Calculations with PBEsol in SIESTA 5.4.2 gave the minimum direct gap, mean nearest-neighbour distance and density shown below for 12 crystals that contain aluminium.

| crystal | structure | minimum direct gap (eV) | mean nearest-neighbour distance (Å) | density (g/cm³) |
|---|---|---|---|---|
| AlGaO3 | Cm | 3.189 | 1.834 | 4.77 |
| AlGaCu2O4 | R-3m | 2.062 | 1.879 | 5.70 |
| Al2CO | P-4m2 | 1.197 | 1.938 | 3.03 |
| SrTiAl2O6 | P4/mmm | 0.879 | 1.965 | 4.80 |
| YAl2BiO6 | I-42m | 2.623 | 1.995 | 7.13 |
| Al4SeCN2 | I-42m | 0.388 | 2.007 | 3.53 |
| La2ScAlO6 | C2/m | 3.984 | 2.025 | 6.20 |
| RbAlO2 | Fd-3m | 3.342 | 2.148 | 3.65 |
| AlGa3P3N | Pmm2 | 0.635 | 2.222 | 4.02 |
| TaAlFe2 | Heusler | 0.252 | 2.539 | 10.53 |
| RbAlBr4 | P2_1/c | 2.647 | 2.606 | 4.00 |
| AlSb | zinc blende | 1.501 | 2.679 | 4.17 |

Of all entries, TaAlFe2 has the highest density (10.53 g/cm³). The lowest belongs to Al2CO (3.03 g/cm³). No clear relation between the density and the minimum direct gap is apparent in these data. The density of AlGa3P3N, 4.02 g/cm³, is close to that of RbAlBr4, 4.00 g/cm³. Their minimum direct gaps differ clearly: 0.635 eV against 2.647 eV.